A survey of point defects in crystals that contain niobium: computed distance to the site's neighbours and density of states near the Fermi level

For 12 point defects in crystals that contain niobium, the distance to the site's neighbours and density of states near the Fermi level listed in the table are results of calculations carried out with CP2K 2026.2 at the PBE level.

```
crystal     crystal structure                                           defect  mean distance to neighbours (Å)  DOS within 0.4 eV of the Fermi level (states/eV per atom)
NbCrN                  P4/nmm                       Mo-doped, cell of 24 atoms                            2.141                                                       0.40
Nb2C                CdI2 type                                          16.7% N                            2.188                                                       0.45
TaNb3N4                  Fmm2                                            25% B                            2.263                                                       0.52
Ta4NbN5                  Amm2                                            20% O                            2.273                                                       0.26
TaNbC                    P2/m  12.5% Cl, +1% biaxial strain in the (001) plane                            2.372                                                       0.43
NbWS4                       –                                   6.25% P, sheet                            2.442                                                       0.49
TaNb5N6                   R32                                           20% Bi                            2.504                                                       0.35
NbV2WSi8                 Pmmm                       Mn-doped, cell of 24 atoms                            2.568                                                       0.33
NbSeS                       –                                  14.3% Bi, sheet                            2.857                                                       0.47
SrNbRu2Si2               P4mm                                           25% Bi                            2.868                                                       0.58
Ta2NbSi6                 C222                                         16.7% Al                            2.884                                                       0.26
NbSb2                    C2/m                                          16.7% W                            2.939                                                       0.31
```

No consistent connection between the distance to the site's neighbours and the density of states near the Fermi level emerges from these data. A similar distance to the site's neighbours does not guarantee a similar density of states near the Fermi level: NbSeS with 14.3% Bi and Ta2NbSi6 with 16.7% Al, with 2.857 Å and 2.884 Å, have densities of states near the Fermi level of 0.47 states/eV per atom and 0.26 states/eV per atom.